Calculated band gap and elastic constant C12 for crystals with the zinc-blende structure

None of the values in this table are measured. The band gap and elastic constant C12 of these 8 crystals with the zinc-blende structure come from WC calculations carried out in GPAW 26.7.0.

```
crystal  band gap (eV)  C12 (GPa)
GeSn              0.00       38.3
CdSe              0.45       47.3
TiC               0.37      163.6
InAs              0.00       45.6
TaC               0.00      185.9
HgTe              0.00       36.9
MgSe              2.51       42.4
MgTe              2.35       31.9
```

Sorting the table by band gap does not put the elastic constant C12 in any recognisable order.